For 9 crystals of space group P2/m that contain nickel we calculated the lattice parameter b and lattice parameter c with r2SCAN, using GPAW. The results are collected in the table below.

| crystal | b (Å) | c (Å) |
|---|---|---|
| CoNiAu2Sn4 | 4.1183 | 7.1147 |
| Al8CoNi4Rh | 4.0454 | 7.0162 |
| NiPd2IrSi8 | 4.0142 | 6.8993 |
| NiPdIrRuSi8 | 3.9170 | 7.0178 |
| NiIrRu2Si8 | 3.9120 | 6.9405 |
| CoNiRu2Si8 | 3.8074 | 7.0103 |
| Al3Ni2Ag | 2.8936 | 6.4908 |
| Al5Ni | 2.8067 | 6.5591 |
| Nb2NiPt | 2.7605 | 8.9680 |

The data show no consistent trend linking the lattice parameter b to the lattice parameter c. Of the crystals considered, Nb2NiPt has the largest lattice parameter c, at 8.9680 Å, whereas Al3Ni2Ag, at 6.4908 Å, has the smallest. Crystals that contain aluminium, of which there are 3, show a mean lattice parameter c of 6.6887 Å, against 7.3251 Å for the rest of the table.